For 10 crystals of space group Cmmm that contain oxygen, the band gaps were calculated with PBEsol, using CP2K, and the results are collected in the following table. The crystal structures had been relaxed with r2SCAN before these calculations. Unlike the other columns, the mean atomic mass is not calculated but taken from the formula.

```
crystal,mean atomic mass (u),band gap (eV)
TiSiGe2O8,29.1,1.60
Hf2SiSnO8,52.6,1.78
Sr4Fe4O11,39.5,0.00
Nb3WO8,49.2,0.00
HfTi2Pb3O9,69.3,1.92
ZrHf2NbO8,55.8,0.00
HfTi2WO8,48.8,0.00
HfSiGe2O8,40.0,2.19
Sr3HfPb2O9,66.6,0.77
ZrSiGe2O8,32.7,2.02
```

Along TiSiGe2O8 1.60 eV, ZrSiGe2O8 2.02 eV, HfSiGe2O8 2.19 eV, where one element descends its group, the band gap rises steadily. Knowing the mean atomic mass of a crystal in this table does not allow a reliable estimate of its band gap. Separating the 4 crystals that contain silicon from the others gives mean band gaps of 1.90 eV and 0.45 eV, respectively. Sr4Fe4O11 (mean atomic mass 39.5 u, band gap 0.00 eV) and HfSiGe2O8 (mean atomic mass 40.0 u, band gap 2.19 eV) agree closely in the first property and differ clearly in the second.